Each row is one of 8 crystals that contain niobium. The c-axis phonon-limited resistivity at 300 K, basal-plane Drude plasma energy, volume per atom and c-axis product of resistivity and mean free path come from calculations with r2SCAN. The program was the unnamed code.

| crystal | c-axis phonon-limited resistivity at 300 K (μΩ cm) | basal-plane Drude plasma energy (eV) | volume per atom (Å³) | c-axis product of resistivity and mean free path (×10⁻¹⁶ Ω m²) |
|---|---|---|---|---|
| NbMo3 (P4/mmm) | 5 | 7.674 | 16.141 | 7.99 |
| NbWMo2 (P4/mmm) | 4 | 7.573 | 16.192 | 8.19 |
| NbMo2 (I4/mmm) | 5 | 7.520 | 16.359 | 9.77 |
| NbAl3Ni2 (P4/mmm) | 13 | 4.827 | 13.331 | 12.11 |
| NbW2C3 (P-6m2) | 82 | 4.676 | 10.765 | 39.79 |
| NbNi3 (I4/mmm) | 17 | 4.566 | 12.053 | 17.85 |
| TaNb2WC2 (P3m1) | 18 | 4.341 | 13.585 | 13.67 |
| TiNb2N3 (P-6m2) | 195 | 3.161 | 10.483 | 115.17 |

Here volume per atom and c-axis phonon-limited resistivity at 300 K mostly move in opposite directions. A larger volume per atom usually comes with a lower c-axis phonon-limited resistivity at 300 K. Compare NbMo2 and NbWMo2. NbMo2 has the larger volume per atom, 16.359 Å³ against 16.192 Å³. But its c-axis phonon-limited resistivity at 300 K, 5 μΩ cm, is higher than the 4 μΩ cm of NbWMo2. 3 crystals in the table contain molybdenum. Their mean volume per atom is 16.231 Å³. The rest average 12.043 Å³.